## Comparison of formation energy, Young's modulus and volume per atom across crystals of space group C222

For 17 crystals of space group C222, the formation energy, Young's modulus and volume per atom were calculated with PET-OMat-S, using UPET 0.3.1, and the results are collected in the following table. It should be kept in mind that the mean atomic mass depends only on the formula and is not a computed result.

```
crystal        formation energy (eV/atom)  Young's modulus (GPa)  mean atomic mass (u)  volume per atom (Å³)
Mg3Te2Se                          -0.8945                     44                 67.85                 28.12
Zr2CoNi2RuSi4                     -0.7824                    207                 57.22                 14.19
TiNb2Si6                          -0.5386                    284                 44.69                 14.60
Ti2TaNbSi8                        -0.5362                    281                 49.52                 14.48
Ti2VMoSi8                         -0.5234                    297                 38.94                 13.64
TaNb2Si6                          -0.5170                    305                 59.47                 14.76
HfTi3Si8                          -0.5170                    238                 45.56                 14.70
Nb2VSi6                           -0.4988                    297                 45.03                 14.19
ZrHfTi2Si8                        -0.4974                    220                 49.18                 15.40
Hf3Si2Ge4                         -0.4171                    178                 98.02                 17.41
Al4GaInAs6                        -0.4059                     91                 61.83                 24.49
AlGa5As6                          -0.3564                     96                 68.76                 23.77
Cr2WSi6                           -0.2942                    329                 50.70                 12.55
CoAuSn8                           -0.0858                     55                120.56                 24.50
Cr3Si4As2                         -0.0163                    193                 46.46                 12.96
GaInSb2                            0.0158                     43                107.02                 26.26
ZnFeSn8                            0.0337                     53                107.09                 24.15
```

The highest Young's modulus in the table is found for Cr2WSi6, at 329 GPa, and the lowest Young's modulus for GaInSb2, at 43 GPa. A tendency can be seen in the table: where the volume per atom is larger, the Young's modulus is usually lower. Exceptions do occur. For TaNb2Si6, a volume per atom of 14.76 Å³ is found together with a Young's modulus of 305 GPa, and for Cr3Si4As2, a volume per atom of 12.96 Å³ together with a Young's modulus of 193 GPa. Thus TaNb2Si6 has the larger volume per atom, but its Young's modulus is higher. For the 11 crystals that contain silicon, the Young's modulus averages 257 GPa. The remaining crystals average 64 GPa.